## Table of volume per atom, band gap, maximum zone-centre phonon frequency without LO shift and effective hole mass for crystals that contain zinc

For 10 crystals that contain zinc, the volume per atom, band gap, maximum zone-centre phonon frequency without LO shift and effective hole mass were calculated with PBEsol using GPAW 26.7.0. The results are given in the table below. The band gaps from PBEsol are typically lower than those found by measurement.

| crystal | volume per atom (Å³) | band gap (eV) | max. phonon at Γ, no LO shift (cm⁻¹) | hole mass (mₑ) |
|---|---|---|---|---|
| CsKZnSe2 (P-4m2) | 31.123 | 0.73 | 165.3 | 1.0 |
| MgZnAsI (P3m1) | 29.382 | 0.39 | 330.9 | 0.4 |
| ZnAl2S4 (spinel) | 17.756 | 2.36 | 445.6 | 0.6 |
| ZnSiO3 (R-3c) | 10.601 | 2.40 | 1023.5 | 1.7 |
| NaZnP (half-Heusler) | 18.468 | 0.63 | 299.2 | 0.1 |
| Li6ZnS4 (P6_3mc) | 15.978 | 2.89 | 462.6 | 0.7 |
| CaZn3O4 (P3m1) | 13.047 | 1.03 | 589.6 | 1.2 |
| MgZn2SeS2 (P3m1) | 21.364 | 1.73 | 357.0 | 0.3 |
| Zn4TeSe3 (P3m1) | 23.693 | 0.51 | 235.8 | 0.2 |
| MgZnO2 (P-6m2) | 11.190 | 1.18 | 509.0 | 1.0 |

The volume per atom tended to be smaller where the maximum zone-centre phonon frequency without LO shift was higher, with some exceptions. Compared with NaZnP, MgZnAsI had a higher maximum zone-centre phonon frequency without LO shift (330.9 cm⁻¹ against 299.2 cm⁻¹) but a larger volume per atom (29.382 Å³ against 18.468 Å³), contrary to the trend.